For 10 crystals that contain silicon, the following table gives the density, formation energy and mean nearest-neighbour distance as calculated with PBEsol in VASP. Unlike the other columns, the mean atomic mass needs no calculation: it comes straight from the formula.

| crystal | structure | mean atomic mass (u) | density (g/cm³) | formation energy (eV/atom) | mean nearest-neighbour distance (Å) |
|---|---|---|---|---|---|
| OsSi | P6_3/mmc | 109.2 | 10.5 | 0.455 | 2.35 |
| Si5Ge2Sn2C | Cm | 53.5 | 4.3 | 0.178 | 2.24 |
| Si3Ge5Sn2 | R3m | 68.5 | 4.7 | 0.078 | 2.44 |
| CuAu3Pd2Si3Sb | Pm | 107.3 | 10.7 | −0.101 | 2.55 |
| BaTiIr6Si4 | P6/mmm | 120.9 | 12.3 | −0.511 | 2.54 |
| ZrTi2TaSi8 | Pmm2 | 49.4 | 5.6 | −0.609 | 2.52 |
| Zr2HfNiSi4 | Pm | 66.5 | 6.8 | −0.682 | 2.48 |
| LuPt2Si2 | I4/mmm | 124.3 | 12.5 | −1.007 | 2.51 |
| Zr2NiPtSi2 | P2_1/m | 82.1 | 8.9 | −1.110 | 2.50 |
| Si3GeO8 | P312 | 23.7 | 2.4 | −2.570 | 1.63 |

Of all the crystals in the table, LuPt2Si2 has the highest density at 12.5 g/cm³, while Si3GeO8 has the lowest density at 2.4 g/cm³. A higher density mostly goes with a higher mean atomic mass here, although the trend is not strict. Not every crystal fits, though. CuAu3Pd2Si3Sb has a higher density than OsSi (10.7 g/cm³ against 10.5 g/cm³), yet a lower mean atomic mass (107.3 u against 109.2 u). On average, the density is 3.8 g/cm³ for the 3 crystals that contain germanium and 9.6 g/cm³ for the rest.